The table below covers 12 crystals of space group P3m1. The minimum optical phonon frequency and density in it were calculated with r2SCAN, using the unnamed plane-wave code.

| crystal | min. optical phonon at Γ (cm⁻¹) | density (g/cm³) |
|---|---|---|
| Al2InP3 | 68.8 | 3.264 |
| Al6Sb2AsP3 | 41.8 | 3.348 |
| MgZnSe2 | 55.9 | 4.192 |
| ZnCuS2 | 73.1 | 4.354 |
| MgCdSe2 | 46.1 | 4.436 |
| GaIn5SbP5 | 27.3 | 4.846 |
| Al3CoCu | 186.9 | 4.873 |
| InAgAsCl | 24.6 | 4.922 |
| YGa2BN4 | −131.1 | 5.286 |
| Ga3BiP2 | 39.1 | 5.582 |
| CdPbTeSe | 19.9 | 5.788 |
| Hg2TeSe | 16.3 | 7.752 |

If you sort by density, the minimum optical phonon frequency mostly goes down, so a higher density tends to come with a lower minimum optical phonon frequency. Not every crystal fits, though. Al3CoCu has a density of 4.873 g/cm³ against 3.348 g/cm³ for Al6Sb2AsP3, but its minimum optical phonon frequency, at 186.9 cm⁻¹, is higher than the 41.8 cm⁻¹ of Al6Sb2AsP3. For Al3CoCu and InAgAsCl the density hardly differs (4.873 g/cm³ and 4.922 g/cm³), while the minimum optical phonon frequency clearly does (186.9 cm⁻¹ and 24.6 cm⁻¹). The table lists imaginary phonon frequencies as negative numbers. So wherever a negative value shows up, the structure is not stable in this form. It is worth keeping in mind that some of these crystals exist only on paper. The calculations say nothing about whether each one can actually be made.